Consider the 7 crystals of space group P3_121 in the table below, whose band gaps have been obtained from SCAN calculations run in VASP. The crystal structures used here had been relaxed beforehand with another method, PBE. Unlike the other columns, the mean atomic mass needs no calculation of this kind, since it follows from the formula.

```
crystal,band gap (eV),mean atomic mass (u)
Te,0.195,128
CdTe,0.276,120
SnO2,2.220,50
GeO2,3.751,35
TiO2,3.799,27
GaPO4,4.923,27
SiO2,6.227,20
```

If we order the crystals by band gap, the mean atomic mass mostly decreases along the list, so a larger band gap tends to come with a lower mean atomic mass. Consider SiO2 6.227 eV, GeO2 3.751 eV, SnO2 2.220 eV. Here one element moves down its group while the rest stays the same, and the band gap drops with every step.